## Crystals that contain yttrium and their maximum atomic spin moments

Calculations with PBEsol in FLEUR MaX-R8.1 provide the maximum atomic spin moments of 14 crystals that contain yttrium, which are given in the table below. Structural relaxation was carried out beforehand, with PBE. The mean atomic mass follows from the formula and is therefore not a calculated result.

```
crystal            structure  mean atomic mass (u)  max. spin moment of an atom (μB)
GdYSb2                  R-3m                   122                               6.9
GdYP2                   R-3m                    77                               7.0
GdY2Fe9                  R3m                    70                               6.7
Y4MgScFe2               R-3m                    67                               2.4
YFe3                    R-3m                    64                               2.2
GdYIn2O6                  Cm                    57                               6.9
BaYCuAgO5               P4mm                    53                               0.0
Sr2YRuO6                 R-3                    46                               1.8
LaYCr2O6                  R3                    43                               2.4
YFeO3       cubic perovskite                    39                               2.3
Y2MnFeO6               Fm-3m                    38                               3.3
YTi4Cu3O12              Im-3                    33                               0.4
PrYH6                 P4/mmm                    29                               2.0
YTiAl2O6               P-3m1                    29                               0.8
```

Of the crystals listed, GdYP2 has the largest maximum atomic spin moment, 7.0 μB, and BaYCuAgO5 the smallest, 0.0 μB. A tendency can be seen in the table: a larger maximum atomic spin moment mostly comes with a higher mean atomic mass.

Not every pair follows this pattern. For Y2MnFeO6 the maximum atomic spin moment is 3.3 μB and for YFe3 it is 2.2 μB, so Y2MnFeO6 has the larger maximum atomic spin moment, yet the mean atomic mass of Y2MnFeO6, 38 u, is lower than the 64 u of YFe3. The tendency is also not followed by PrYH6 and BaYCuAgO5. In this pair it is PrYH6 that has the larger maximum atomic spin moment, at 2.0 μB compared with 0.0 μB for BaYCuAgO5. Its mean atomic mass, however, is lower, amounting to 29 u as against 53 u. Although the maximum atomic spin moment is almost equal for GdYSb2 (6.9 μB) and GdYP2 (7.0 μB), the mean atomic mass differs markedly, at 122 u against 77 u.